## Gap between filled and empty levels and distance to the site's neighbours for a set of point defects in crystals that contain germanium

I calculated gap between filled and empty levels and distance to the site's neighbours for 8 point defects in crystals that contain germanium with PBEsol, using VASP. The results are collected in the table below.

\begin{tabular}{lrrrr}
\hline
crystal & crystal structure & defect & gap between filled and empty levels (eV) & mean distance to neighbours (Å) \\
\hline
Ca3GeO & Imma & Si-doped, cell of 30 atoms & 0.04 & 3.3078 \\
GeSnSb4Te8 & – & As-doped, sheet, cell of 28 atoms & 0.00 & 2.9034 \\
Ge4SnTe5 & Cm & Sb-doped, cell of 30 atoms & 0.00 & 2.8869 \\
GeSn2Te2Se & P3m1 & P-doped, cell of 24 atoms & 0.00 & 2.8013 \\
Co3IrSi3Ge & R3 & Au-doped, cell of 32 atoms & 0.00 & 2.6505 \\
ZnGeCS & I2\_12\_12\_1 & Se-doped, cell of 32 atoms & 0.41 & 2.4412 \\
Si5GeN8 & I-4 & Hf-doped, cell of 28 atoms & 3.17 & 2.0141 \\
K2GeF6 & P-3m1 & Si-doped, cell of 54 atoms & 5.94 & 1.7123 \\
\hline
\end{tabular}

In most cases a larger gap between filled and empty levels goes along with a smaller distance to the site's neighbours. This does not hold for Si-doped Ca3GeO and P-doped GeSn2Te2Se. Although Si-doped Ca3GeO has the larger gap between filled and empty levels (0.04 eV against 0.00 eV), its distance to the site's neighbours of 3.3078 Å is larger than that of P-doped GeSn2Te2Se, 2.8013 Å. The mean gap between filled and empty levels is 0.00 eV for the 3 crystals that contain tellurium and 1.91 eV for those that do not.